For 13 crystals that contain copper, the longitudinal speed of sound, formation energy, transverse speed of sound and density listed here come from calculations with SevenNet-l3i5, carried out in SevenNet 0.13.0.

```
crystal,structure,longitudinal speed of sound (km/s),formation energy (eV/atom),transverse speed of sound (km/s),density (g/cm³)
CoCu,R-3m,5.8,0.125,2.809,8.869
NiCuIrRu,P4mm,5.1,0.086,2.478,13.305
InCuAu2,P3m1,2.8,0.058,0.885,13.159
Co3Ni2Cu3,P2/m,5.7,0.058,2.840,9.035
CoCu2Pt,R3m,4.6,0.033,2.269,12.429
CuAu2Sn3,R-3c,3.1,-0.127,1.280,10.040
CuAu3Sn4,C2/m,3.0,-0.149,1.229,10.323
Ni2CuSn3,R-3c,3.9,-0.160,1.544,8.306
FeCu3S4,P-43m,3.5,-0.285,1.676,4.050
ZnCu2GeSe4,I-4,4.0,-0.368,1.974,5.349
CdCu2SiSe2S2,Fmm2,4.4,-0.449,2.132,4.776
In2Cu2SeS3,C2,4.3,-0.480,2.036,4.886
CuBi2O6,P4_2/mnm,4.5,-0.696,1.955,7.906
```

InCuAu2 has the lowest longitudinal speed of sound in the table (2.8 km/s), and CoCu the highest (5.8 km/s). As a rule, crystals with a higher longitudinal speed of sound here also have a higher transverse speed of sound, though the pattern is not without exceptions. The comparison between CuBi2O6 and In2Cu2SeS3 breaks the pattern. The longitudinal speed of sound is 4.5 km/s for CuBi2O6 and 4.3 km/s for In2Cu2SeS3, but the transverse speed of sound of CuBi2O6, 1.955 km/s, is lower than the 2.036 km/s found for In2Cu2SeS3.

The calculations leave aside whether these crystals can all be synthesised, and indeed some of them are known only on paper.